### Films with (10-10) faces and their mean nearest-neighbour distance, density of states near the Fermi level and work function

Listed here are 10 films with (10-10) faces together with their mean nearest-neighbour distance, density of states near the Fermi level and work function. The calculations used PBEsol as implemented in VASP 6.6.1.

| crystal | crystal structure | film | mean nearest-neighbour distance (Å) | DOS within 0.2 eV of the Fermi level (states/eV per atom) | work function (eV) |
|---|---|---|---|---|---|
| CaMg2(10-10) | P6_3/mmc | 5.4 Å | 3.171 | 0.826 | 3.0 |
| ZrHf(10-10) | R-3m | 3.6 Å | 2.908 | 1.686 | 3.9 |
| Ag(10-10) | P6_3/mmc | 9.9 Å | 2.832 | 0.286 | 4.5 |
| Al5Mo(10-10) | P6_322 | 8.5 Å | 2.661 | 0.512 | 4.2 |
| CuAuSn2(10-10) | – | 7 Å, Sn at the surface | 2.639 | 0.524 | 4.3 |
| NbReSi(10-10) | P-62m | 5.9 Å | 2.511 | 1.006 | 4.5 |
| NiPt(10-10) | R-3m | 5.4 Å | 2.498 | 1.670 | 5.2 |
| Co2NiSi6(10-10) | P-3m1 | 6.5 Å | 2.269 | 0.507 | 4.9 |
| TiWN2(10-10) | P-3m1 | 9.8 Å | 2.037 | 0.360 | 3.8 |
| CoNi2O3(10-10) | P-3m1 | 5.0 Å | 1.817 | 1.051 | 5.8 |

The density of states near the Fermi level and the work function of these crystals vary independently, as far as the table shows. Density of states near the Fermi level ranges from 0.286 states/eV per atom for Ag(10-10) up to 1.686 states/eV per atom for ZrHf(10-10).